**Calculated density of states near the Fermi level, surface energy and work function of films with (110) faces**

The table below gives the density of states near the Fermi level, surface energy and work function of 11 films with (110) faces, calculated with PBEsol in Quantum ESPRESSO.

| crystal | crystal structure | film | DOS within 0.2 eV of the Fermi level (states/eV per atom) | surface energy (J/m²) | work function (eV) |
|---|---|---|---|---|---|
| LaB6(110) | Pm-3m | 5.8 Å | 0.5 | 3.1 | 4.96 |
| WMo2(110) | I4/mmm | 8.9 Å | 0.8 | 3.3 | 4.79 |
| TiOs(110) | CsCl type | 8.7 Å | 0.7 | 3.2 | 4.78 |
| W(110) | bcc | 4.5 Å | 1.0 | 3.5 | 4.69 |
| NbSb2(110) | C2/m | 13.4 Å | 0.4 | 1.3 | 4.69 |
| VRuSi(110) | half-Heusler | 4.0 Å | 1.4 | 2.2 | 4.37 |
| TiSiGe(110) | Fdd2 | 10.6 Å | 0.5 | 1.8 | 4.31 |
| TiNbAl2Ru(110) | I4mm | 4.3 Å | 0.6 | 1.9 | 4.28 |
| YVRu2(110) | P4/mmm | 8.7 Å | 0.9 | 1.8 | 3.70 |
| NaInPtPb(110) | F-43m | 7.3 Å | 0.5 | 0.3 | 3.16 |
| La(110) | fcc | 10.9 Å | 1.5 | 0.9 | 2.89 |

Crystals with a larger work function tend, on the whole, to have a higher surface energy as well. An exception can be seen in LaB6(110), whose work function (4.96 eV) is larger than that of W(110) (4.69 eV), while its surface energy (3.1 J/m²) is lower than that of W(110) (3.5 J/m²). Of the crystals in the table, W(110) has the highest surface energy, at 3.5 J/m², and NaInPtPb(110) has the lowest surface energy, at 0.3 J/m².